Overview of formation energy, density and mean nearest-neighbour distance in crystals of four elements

Below are the formation energy, density and mean nearest-neighbour distance of 11 crystals of four elements. Every value was computed with rev-vdW-DF2 using VASP.

| crystal | structure | formation energy (eV/atom) | density (g/cm³) | mean nearest-neighbour distance (Å) |
|---|---|---|---|---|
| Cr3InCl4O4 | Fmm2 | -1.6491 | 3.93 | 2.1205 |
| ZnSnTeSe | P-6m2 | -0.1856 | 4.75 | 2.6798 |
| Ti5Ge3Sn3C5 | P3m1 | 0.2753 | 5.22 | 2.1897 |
| Sn4TeSeS2 | Pm | -0.4630 | 5.65 | 2.7427 |
| Cd2Si2Sb3I3 | Cm | -0.1432 | 5.78 | 2.8185 |
| Hg2Si2Te3S3 | C2/m | -0.0615 | 6.19 | 2.4808 |
| Ge2Sb4Te7Se | Pm | -0.1307 | 6.22 | 2.9702 |
| TaNbCr2Se8 | Pm | -0.6348 | 6.49 | 2.5164 |
| MoSnTe3S | P3m1 | -0.1741 | 6.64 | 2.7953 |
| ScGeBi3Te7 | P3m1 | -0.4006 | 6.99 | 3.0128 |
| CuBiNF | R3m | -0.2276 | 8.70 | 2.3452 |

Across these crystals, the mean nearest-neighbour distance and the formation energy do not appear to be related in any obvious way. Of all the entries, Ti5Ge3Sn3C5 comes out with the highest formation energy (0.2753 eV/atom) and Cr3InCl4O4 with the lowest formation energy (-1.6491 eV/atom).